For 10 crystals of three elements, the c-axis Drude plasma energy, Fermi velocity and basal-plane phonon-limited resistivity at 300 K below were calculated with r2SCAN using the unnamed code. Mean atomic masses follow from the formulas, not from the calculations.

```
crystal           c-axis Drude plasma energy (eV)  mean atomic mass (u)  mean Fermi velocity (×10⁵ m/s)  basal-plane phonon-limited resistivity at 300 K (μΩ cm)
Sc2PSe (R-3m)                                 3.5                    50                            5.61                                                    15.30
TaSiC2 (P3m1)                                 3.6                    58                            3.40                                                    75.83
Zr2TiIn (P4/mmm)                              3.8                    86                            2.96                                                    43.75
Nb2GaC (R-3m)                                 4.9                    67                            5.04                                                    32.66
ZrAlC2 (R-3m)                                 5.2                    36                            4.52                                                    20.28
TiMoN (P3m1)                                  5.2                    53                            4.97                                                    21.11
Ta2CuW (P4/mmm)                               5.3                   152                            3.13                                                    35.74
LaZrN2 (R-3m)                                 5.3                    65                            7.37                                                    20.03
InAu2Sb (P-6m2)                               5.7                   158                            9.66                                                    14.41
NbVMo2 (P4/mmm)                               8.0                    84                            6.82                                                     5.36
```

The Fermi velocity mostly falls as the basal-plane phonon-limited resistivity at 300 K rises, being lower in crystals whose basal-plane phonon-limited resistivity at 300 K is higher. Nb2GaC and ZrAlC2 run against the tendency. Nb2GaC has the higher basal-plane phonon-limited resistivity at 300 K, 32.66 μΩ cm against 20.28 μΩ cm, yet the higher Fermi velocity, 5.04 ×10⁵ m/s against 4.52 ×10⁵ m/s.